**Densities of states near the Fermi level for a set of crystals of space group P4/mmm**

I run r2SCAN+SOC calculations in VASP for 10 crystals of space group P4/mmm, and the table shows the resulting densities of states near the Fermi level. These values use structures that I first relax with r2SCAN. I include the mean atomic mass for comparison, but it comes straight from the formula, not from the calculations.

```
crystal    mean atomic mass (u)  DOS within 0.2 eV of the Fermi level (states/eV per atom)
Al4Ni3Ru                  48.13                                                       0.34
FeNi                      57.27                                                       0.64
Al5Fe3                    37.81                                                       0.53
Al4GaCo5                  47.23                                                       0.45
Ga2TeS                    74.78                                                       0.33
BiSb                     165.37                                                       0.54
MnAl2                     36.30                                                       0.45
BaAl2SnO6                 40.60                                                       0.13
MnIn2                     94.86                                                       0.51
MnGa2                     64.79                                                       0.40
```

In this table, the density of states near the Fermi level does not follow the mean atomic mass in any clear way.